Calculated electron affinity, ionisation energy and minimum direct gap of films that contain selenium

The table lists electron affinity, ionisation energy and minimum direct gap for 17 films that contain selenium, all calculated with PBE0@PBE in GPAW. All structures come from an earlier relaxation with PBEsol, a different method.

<table>
<tr><th>crystal</th><th>crystal structure</th><th>film</th><th>electron affinity (eV)</th><th>ionisation energy (eV)</th><th>minimum direct gap (eV)</th></tr>
<tr><td>OsSbSe(010)</td><td>P2_1/c</td><td>12.6 Å</td><td>4.37</td><td>5.3</td><td>1.43</td></tr>
<tr><td>Ge2SnTe2Se(11-20)</td><td>P3m1</td><td>6.3 Å</td><td>3.80</td><td>5.1</td><td>1.60</td></tr>
<tr><td>Pb4TeSe2S(100)</td><td>C2/m</td><td>21.3 Å</td><td>4.07</td><td>5.7</td><td>1.63</td></tr>
<tr><td>Mg6Te5Se(10-10)</td><td>P-3m1</td><td>3.6 Å</td><td>3.39</td><td>5.3</td><td>1.95</td></tr>
<tr><td>Cd4TeSe3(10-10)</td><td>–</td><td>15 Å, Te at the surface</td><td>3.95</td><td>5.9</td><td>1.96</td></tr>
<tr><td>Pb3Te2Se(110)</td><td>I4/mmm</td><td>6.3 Å</td><td>2.89</td><td>4.9</td><td>2.07</td></tr>
<tr><td>Na3SbSe4(001)</td><td>I-43m</td><td>18.5 Å</td><td>3.95</td><td>6.6</td><td>2.68</td></tr>
<tr><td>BaSeS3(001)</td><td>P2_1/m</td><td>13.6 Å</td><td>3.19</td><td>5.9</td><td>2.72</td></tr>
<tr><td>Zn3Hg2SeS4(11-20)</td><td>–</td><td>8 Å, Se at the surface</td><td>3.70</td><td>6.8</td><td>3.08</td></tr>
<tr><td>Cd2SeS(11-20)</td><td>P3m1</td><td>8.4 Å</td><td>3.67</td><td>7.0</td><td>3.29</td></tr>
<tr><td>ZnCdSe2(010)</td><td>Cm</td><td>8.3 Å</td><td>3.44</td><td>6.8</td><td>3.34</td></tr>
<tr><td>ZnCdSeS(11-20)</td><td>R3m</td><td>8.1 Å</td><td>3.46</td><td>6.9</td><td>3.47</td></tr>
<tr><td>MgZn2Te2Se(100)</td><td>Imm2</td><td>6.4 Å</td><td>3.02</td><td>6.3</td><td>3.51</td></tr>
<tr><td>ZnSe(110)</td><td>–</td><td>8 Å, Se at the surface</td><td>3.14</td><td>6.8</td><td>3.64</td></tr>
<tr><td>CsGaSe3(010)</td><td>P2_1/c</td><td>12.8 Å</td><td>1.75</td><td>5.4</td><td>3.64</td></tr>
<tr><td>MgCdSe2(110)</td><td>I-42d</td><td>4.2 Å</td><td>3.04</td><td>7.1</td><td>4.03</td></tr>
<tr><td>BeCdSeS(11-20)</td><td>R3m</td><td>3.9 Å</td><td>2.78</td><td>7.3</td><td>4.50</td></tr>
</table>

On the whole, the crystals with a larger electron affinity are those with a smaller minimum direct gap, with some exceptions. Against the trend, the minimum direct gap of ZnCdSeS(11-20) (3.47 eV) is larger than that of Pb3Te2Se(110) (2.07 eV), even though the electron affinity of ZnCdSeS(11-20) is larger, 3.46 eV against 2.89 eV.

Looking at the electron affinity alone, the range runs from 1.75 eV for CsGaSe3(010) to 4.37 eV for OsSbSe(010). With an electron affinity of 3.39 eV and 3.44 eV, Mg6Te5Se(10-10) and ZnCdSe2(010) are close, but their minimum direct gap differs clearly, 1.95 eV against 3.34 eV.